## Crystals that contain scandium: effective electron masses

For 11 crystals that contain scandium, the table gives the effective electron masses as obtained from LDA calculations carried out with SIESTA. No calculation enters the mean atomic mass. It follows from the formula of each crystal.

| crystal | electron mass (mₑ) | mean atomic mass (u) |
|---|---|---|
| ScNbO4 (Pc) | 1.618 | 34 |
| ScInBN3 (P3m1) | 0.375 | 35 |
| ScGaN2 (P-4m2) | 0.346 | 36 |
| Sc2AlInN4 (P3m1) | 0.267 | 36 |
| Ca2ScTaO6 (Fm-3m) | 0.500 | 40 |
| Sc2CuAgO4 (P-6m2) | 0.788 | 41 |
| ScInN2 (C2/m) | 0.440 | 47 |
| ScInN2 (R-3m) | 0.661 | 47 |
| YScIn2N4 (Pmm2) | 0.255 | 52 |
| ScAlGa2Se6 (R3) | 0.333 | 69 |
| ScSbTeSe2 (R3m) | 0.551 | 90 |

Of the crystals listed, ScNbO4 has the largest effective electron mass, 1.618 mₑ, and YScIn2N4 the smallest, 0.255 mₑ. Knowing the effective electron mass of a crystal in this table tells us little about its mean atomic mass. The 3 crystals that contain oxygen have a mean effective electron mass of 0.969 mₑ, compared with 0.404 mₑ for the rest.